# Minimum optical phonon frequency and band gap for a set of crystals of space group P3m1

Calculations with LDA in CP2K were carried out for 6 crystals of space group P3m1, and the resulting minimum optical phonon frequency and band gap are collected in the table.

```
crystal,min. optical phonon at Γ (cm⁻¹),band gap (eV)
Zn3HgSe2S2,29.87,0.645
Mo2TeSe3,26.97,0.567
GaInN2,105.90,0.388
Ga2SbAs,47.05,0.000
Hg4TeSeS2,12.60,0.000
Ga2InAs3,44.17,0.000
```

In this set of crystals, band gap and minimum optical phonon frequency do not appear to be related in any clear way.